### Table of maximum atomic spin moment and formation energy for crystals that contain cobalt

Using VASP 6.6.1 and PW91, the maximum atomic spin moment and formation energy were calculated for 14 crystals that contain cobalt, as listed in the table below.

| crystal | max. spin moment of an atom (μB) | formation energy (eV/atom) |
|---|---|---|
| Co2AgRh (P3m1) | 1.79 | 0.1864 |
| CoRh (P-3m1) | 1.70 | 0.0736 |
| CoRh (CsCl type) | 2.06 | 0.1861 |
| TiAlCo2 (P4/mmm) | 0.41 | -0.5706 |
| CoPt (CsCl type) | 1.92 | 0.0957 |
| CoRh (R-3m) | 1.78 | 0.0774 |
| CaCoO2 (P4/mmm) | 1.49 | -1.9571 |
| TaAlCo2 (P4/mmm) | 0.72 | -0.3640 |
| CoPd (R-3m) | 1.88 | 0.1091 |
| HfCo (CsCl type) | 0.75 | -0.4139 |
| MgCo4Ge (P-6m2) | 1.24 | 0.1048 |
| Co3Pd (P4/mmm) | 1.74 | 0.0623 |
| TaCo6SiGe (P-6) | 0.60 | -0.1265 |
| NbAlCo2 (P4/mmm) | 0.74 | -0.3247 |

Looking at the maximum atomic spin moment, TiAlCo2 is at the low end of the table with 0.41 μB and CoRh (CsCl type) at the high end with 2.06 μB. A higher formation energy tends to come with a larger maximum atomic spin moment in this table. TaCo6SiGe and CaCoO2 go against this: TaCo6SiGe has a formation energy of -0.1265 eV/atom and CaCoO2 one of -1.9571 eV/atom, but the maximum atomic spin moment is 0.60 μB for TaCo6SiGe and 1.49 μB for CaCoO2, so that of TaCo6SiGe is smaller. The 3 crystals that contain aluminium have a mean maximum atomic spin moment of 0.62 μB, the others one of 1.54 μB.